16 crystals that contain iridium. Columns: formation energy and density. Values calculated with PBEsol, run in VASP.

| crystal | structure | formation energy (eV/atom) | density (g/cm³) |
|---|---|---|---|
| CuIr2 | fluorite | 0.83 | 16.7 |
| AlNi2PtIr4 | R-3m | −0.02 | 17.3 |
| Li3Nb2Ir3B | R3m | −0.14 | 11.4 |
| Ir2RuW | Pmm2 | −0.27 | 19.6 |
| Li3Hf2Ir3B | R3m | −0.40 | 13.2 |
| NiPdIrRuSi8 | P2/m | −0.43 | 6.4 |
| PtIrGe2 | Pmn2_1 | −0.46 | 14.1 |
| PdPt3Ir2Si3 | Amm2 | −0.52 | 15.1 |
| Ti2PtIrSi4 | Pm | −0.59 | 8.7 |
| Al4Ni2RhIr | Pmm2 | −0.83 | 8.6 |
| Ti3Ir3Si2Ge | P-62m | −0.90 | 10.7 |
| Ti2IrSi2 | P4/mbm | −0.97 | 7.9 |
| IrRuO4 | Cmmm | −1.04 | 9.5 |
| Cs2IrCl6 | Fm-3m | −1.29 | 4.3 |
| NbIr2RuO8 | Cmmm | −1.43 | 9.0 |
| NbV2IrO8 | Cmmm | −2.17 | 6.9 |

- The highest formation energy belongs to CuIr2 (0.83 eV/atom) and the lowest to NbV2IrO8 (−2.17 eV/atom).
- Where the density is higher, the formation energy is mostly higher too.
- IrRuO4 vs NiPdIrRuSi8: the density of IrRuO4 is higher (9.5 g/cm³ vs 6.4 g/cm³), its formation energy lower (−1.04 eV/atom vs −0.43 eV/atom). Contrary to the trend.
- Mean formation energy: −1.55 eV/atom for the 3 crystals that contain oxygen, −0.46 eV/atom for the others.